## The mean nearest-neighbour distance and formation energy of crystals that contain germanium

Using VASP and the PBEsol method, we computed the mean nearest-neighbour distance and formation energy for 13 crystals that contain germanium, and the table gathers them in one place. One column is different in kind: the mean atomic mass is simply worked out from the formula of each crystal.

```
crystal             mean atomic mass (u)  mean nearest-neighbour distance (Å)  formation energy (eV/atom)
ZrTiGe2O6 (P4/mmm)                 38.03                               2.0949                       -2.09
LuTaGe2O6 (Fm-3m)                  59.72                               2.1580                       -2.06
AgGeBO4 (I-4)                      36.47                               1.6402                       -1.62
Si5GeN8 (Cc)                       23.22                               1.7394                       -1.09
ZrSi2Ge3N8 (C2)                    34.10                               1.7817                       -0.67
Pd3Ru3Si2Ge (P-6)                  83.47                               2.4363                       -0.36
Zn3Pd3GeSn (Pm)                    88.34                               2.6554                       -0.34
WMoSi2Ge2 (Cm)                     80.20                               2.6122                       -0.30
Ge5Sn2Se7 (C2/m)                   82.38                               2.7523                       -0.28
CoGe (NiAs type)                   65.78                               2.3701                       -0.23
LiFe6Ge4 (R-3m)                    57.50                               2.4158                       -0.23
WSiGe (Cm)                         94.85                               2.6202                       -0.22
Li2CdGe2Sn (R3m)                   65.04                               2.6462                       -0.20
```

The mean nearest-neighbour distance ranges from 1.6402 Å for AgGeBO4 up to 2.7523 Å for Ge5Sn2Se7. There is a general tendency in the table for a higher mean atomic mass to go along with a larger mean nearest-neighbour distance.

Compare Pd3Ru3Si2Ge and Li2CdGe2Sn: the mean atomic mass is higher for Pd3Ru3Si2Ge (83.47 u, against 65.04 u), while the mean nearest-neighbour distance is smaller (2.4363 Å, against 2.6462 Å). A further exception appears with WSiGe and Ge5Sn2Se7. The mean atomic mass of WSiGe is higher, at 94.85 u compared with 82.38 u for Ge5Sn2Se7, but its mean nearest-neighbour distance, 2.6202 Å, is smaller than that of Ge5Sn2Se7, which is 2.7523 Å.